I ran LDA calculations in Quantum ESPRESSO for 6 point defects in crystals that contain iron, and the table collects the resulting distance to the site's neighbours and density of states near the Fermi level.

| crystal | crystal structure | defect | mean distance to neighbours (Å) | DOS within 0.4 eV of the Fermi level (states/eV per atom) |
|---|---|---|---|---|
| InFeO3 | P6_3/mmc | 16.7% Cl | 2.6599 | 0.6 |
| TaFeS4 | P-6m2 | 25% Br | 2.6051 | 0.4 |
| Fe2CoNiB4 | Pm | 25% Al | 2.3363 | 0.6 |
| Fe2B | I4/mcm | 25% Ga | 2.2637 | 0.9 |
| Fe3CoNi2 | P3m1 | 25% Pt | 2.6244 | 1.0 |
| FeS | – | 12.5% Au, sheet | 2.3773 | 0.5 |

There is no obvious pattern connecting the density of states near the Fermi level with the distance to the site's neighbours in this set.